Density and volume per atom of crystals that contain carbon

For 12 crystals that contain carbon, the density and volume per atom were calculated with r2SCAN using VASP and are given below. The mean atomic mass listed in the table is obtained from the formula alone.

| crystal | mean atomic mass (u) | density (g/cm³) | volume per atom (Å³) |
|---|---|---|---|
| CaC2 (P4_2/mnm) | 21.37 | 2.051 | 17.296 |
| Ti5AlRuC3 (R3m) | 40.34 | 5.301 | 12.638 |
| TaNbCrMoC2 (P3m1) | 74.30 | 9.825 | 12.558 |
| Hf4Al3C6 (P6_3/mmc) | 66.69 | 9.286 | 11.925 |
| YMg2AsC (P4mm) | 44.89 | 3.985 | 18.705 |
| Zr2CN (P4/mmm) | 52.12 | 6.887 | 12.566 |
| Zr5TaC4 (P3m1) | 68.51 | 7.372 | 15.433 |
| Ti2WMoCN (Imm2) | 66.92 | 8.833 | 12.581 |
| SnC (R-3m) | 65.36 | 6.506 | 16.681 |
| SiC5 (P3m1) | 14.69 | 3.371 | 7.236 |
| V4CN3 (P3m1) | 32.23 | 4.950 | 10.809 |
| Ta4CN3 (Pm-3m) | 97.23 | 14.958 | 10.794 |

With 14.958 g/cm³, the density of Ta4CN3 is the highest in the table. That of CaC2, 2.051 g/cm³, is the lowest. Crystals with a higher mean atomic mass tend to have a higher density as well.

One departure is seen for Zr5TaC4, whose mean atomic mass of 68.51 u is higher than the 66.69 u of Hf4Al3C6, while its density of 7.372 g/cm³ is lower than the 9.286 g/cm³ of Hf4Al3C6. More room is taken up by each atom in Zr5TaC4 than in Hf4Al3C6 (15.433 Å³ against 11.925 Å³). This accounts for the lower density of Zr5TaC4, even though its atoms are heavier. For the 3 crystals that contain tantalum, the mean density amounts to 10.718 g/cm³. For all others it is 5.686 g/cm³.